This memo collects calculated volume per atom and bulk modulus for 10 crystals that contain fluorine. The calculations were run with PBE in GPAW 26.7.0.

| crystal | structure | volume per atom (Å³) | bulk modulus (GPa) |
|---|---|---|---|
| CoF2 | P4_2/mnm | 12.034 | 103.5 |
| RbVF3 | cubic perovskite | 15.119 | 67.7 |
| NaCuF2 | P4/mmm | 12.439 | 62.2 |
| RbMnF3 | cubic perovskite | 16.031 | 62.0 |
| BaZnAsF | P4/nmm | 22.079 | 48.8 |
| CsSrF3 | cubic perovskite | 22.516 | 38.8 |
| Cs2NaGaF6 | Fm-3m | 17.368 | 34.8 |
| Na2NiF6 | Fm-3m | 12.680 | 27.8 |
| Cd3Br4F2 | I4/mmm | 31.286 | 25.5 |
| Cs2IF | P4/mbm | 43.203 | 10.0 |

The bulk modulus and the volume per atom mostly move in opposite directions. A crystal with a higher bulk modulus usually has a smaller volume per atom. Comparing BaZnAsF with Na2NiF6 shows an exception. The bulk modulus of BaZnAsF is higher (48.8 GPa against 27.8 GPa), while its volume per atom is larger (22.079 Å³ against 12.680 Å³). The bulk modulus ranges from 10.0 GPa for Cs2IF to 103.5 GPa for CoF2.